The following table lists 6 crystals with the rock-salt structure together with their density, lattice parameter a and band gap, values that were obtained from revPBE calculations carried out in ABINIT. The column of mean atomic masses stands apart from the rest, as these values follow from the formula rather than from the calculations.

```json
[
  {"crystal": "GaP", "density (g/cm³)": 4.8, "a (Å)": 5.19, "mean atomic mass (u)": 50, "band gap (eV)": 0.00},
  {"crystal": "MgSe", "density (g/cm³)": 4.0, "a (Å)": 5.55, "mean atomic mass (u)": 52, "band gap (eV)": 1.83},
  {"crystal": "BaS", "density (g/cm³)": 4.1, "a (Å)": 6.50, "mean atomic mass (u)": 85, "band gap (eV)": 2.34},
  {"crystal": "SrS", "density (g/cm³)": 3.5, "a (Å)": 6.11, "mean atomic mass (u)": 60, "band gap (eV)": 2.68},
  {"crystal": "MgS", "density (g/cm³)": 2.6, "a (Å)": 5.27, "mean atomic mass (u)": 28, "band gap (eV)": 2.83},
  {"crystal": "MgO", "density (g/cm³)": 3.4, "a (Å)": 4.29, "mean atomic mass (u)": 20, "band gap (eV)": 4.32}
]
```

Broadly speaking, the band gap falls as the density rises in this set, so that crystals with a higher density mostly show a smaller band gap. The comparison between BaS and MgSe does not fit this picture. The density of BaS is 4.1 g/cm³, higher than the 4.0 g/cm³ of MgSe, but the band gap of BaS is larger, at 2.34 eV compared with 1.83 eV. Taken as a group, the 3 crystals that contain magnesium show a mean band gap of 2.99 eV, compared with 1.67 eV for the others. Each step down the group in the series MgO 4.32 eV, MgS 2.83 eV, MgSe 1.83 eV brings a decrease in the band gap. It is well established that revPBE tends to give band gaps smaller than those found by measurement.